**Calculated values of lattice parameter a and shear modulus for crystals of space group P-1**

In the following table you will find 16 crystals of space group P-1 together with their lattice parameter a and shear modulus. All of these numbers were calculated with rigid-ion Morse in LAMMPS.

| crystal | a (Å) | shear modulus (GPa) |
|---|---|---|
| Al2SiO5 | 5.54 | 114 |
| BaGe2O5 | 5.52 | 62 |
| Li4GeO4 | 5.20 | 33 |
| Li2TiCoO4 | 5.16 | 69 |
| ZnGe2O5 | 5.15 | 70 |
| MgGe2O5 | 5.13 | 63 |
| ZrGe2SnO8 | 4.93 | 131 |
| Zr2SiSnO8 | 4.74 | 119 |
| ZrSiGeSnO8 | 4.62 | 131 |
| TiSiSn2O8 | 4.61 | 124 |
| ZrTiSiSnO8 | 4.61 | 122 |
| Ti2GeSnO8 | 4.58 | 134 |
| SiGeSn2O8 | 4.58 | 132 |
| SiGe2SnO8 | 4.47 | 144 |
| ZrSi2GeO8 | 4.46 | 138 |
| Si2GeSnO8 | 4.43 | 138 |

The lattice parameter a ranges from 4.43 Å for Si2GeSnO8 to 5.54 Å for Al2SiO5. A higher shear modulus usually goes with a smaller lattice parameter a here. Compare Al2SiO5 with MgGe2O5. Although Al2SiO5 has the higher shear modulus, 114 GPa against 63 GPa, its lattice parameter a of 5.54 Å is larger than that of MgGe2O5, 5.13 Å. Another case I want to point out involves ZrGe2SnO8 and ZrTiSiSnO8. I obtain a shear modulus of 131 GPa for ZrGe2SnO8 and 122 GPa for ZrTiSiSnO8, so ZrGe2SnO8 has the higher shear modulus. The lattice parameter a of ZrGe2SnO8, however, is larger, with 4.93 Å for ZrGe2SnO8 against 4.61 Å for ZrTiSiSnO8. If I take the 9 crystals that contain tin, their lattice parameters a average 4.62 Å. For the rest of the table the average is 5.17 Å.